Crystals of 5 elements: calculated elastic constant C33, minimum direct gap and elastic constant C13

This table collects calculated elastic constant C33, minimum direct gap and elastic constant C13 for 11 crystals of 5 elements, obtained with PBE in the unnamed plane-wave code.

\begin{tabular}{lrrrr}
\hline
crystal & structure & C33 (GPa) & minimum direct gap (eV) & C13 (GPa) \\
\hline
Zn3Cd3TeSe3S2 & P31m & 95 & 0.853 & 32.2 \\
LuScAlBiO6 & R3 & 191 & 2.668 & 89.8 \\
ZrHfSiGeO8 & I-4 & 292 & 4.196 & 133.2 \\
Al4In4Sb3AsP4 & R3m & 109 & 0.213 & 28.4 \\
LuSc3Al2Ga2O12 & R3 & 224 & 4.396 & 88.1 \\
MgZnSiGeO6 & R3 & 274 & 3.468 & 72.9 \\
ZnBe2Cd3Se5S & P3m1 & 123 & 0.701 & 35.4 \\
ScAlGaBiO6 & R3 & 204 & 3.188 & 70.3 \\
CsTlPtBr3Cl3 & R3m & 18 & 1.646 & 4.4 \\
HfTiAlCuO6 & R3 & 238 & 1.098 & 91.8 \\
Sr2MgNb2PbO9 & P-3m1 & 244 & 3.058 & 80.9 \\
\hline
\end{tabular}

The minimum direct gap ranges from 0.213 eV for Al4In4Sb3AsP4 to 4.396 eV for LuSc3Al2Ga2O12. Crystals with a larger minimum direct gap mostly have a higher elastic constant C33 as well, though not without exception. Compare CsTlPtBr3Cl3 and ZnBe2Cd3Se5S: the minimum direct gap is 1.646 eV for CsTlPtBr3Cl3 and 0.701 eV for ZnBe2Cd3Se5S, yet the elastic constant C33 of CsTlPtBr3Cl3, 18 GPa, is lower than that of ZnBe2Cd3Se5S, 123 GPa. LuScAlBiO6 and HfTiAlCuO6 also break the tendency: LuScAlBiO6 has the larger minimum direct gap, 2.668 eV compared with 1.098 eV, while its elastic constant C33 of 191 GPa is lower than the 238 GPa of HfTiAlCuO6. The mean minimum direct gap is 3.153 eV among the 7 crystals that contain oxygen and 0.853 eV among the others.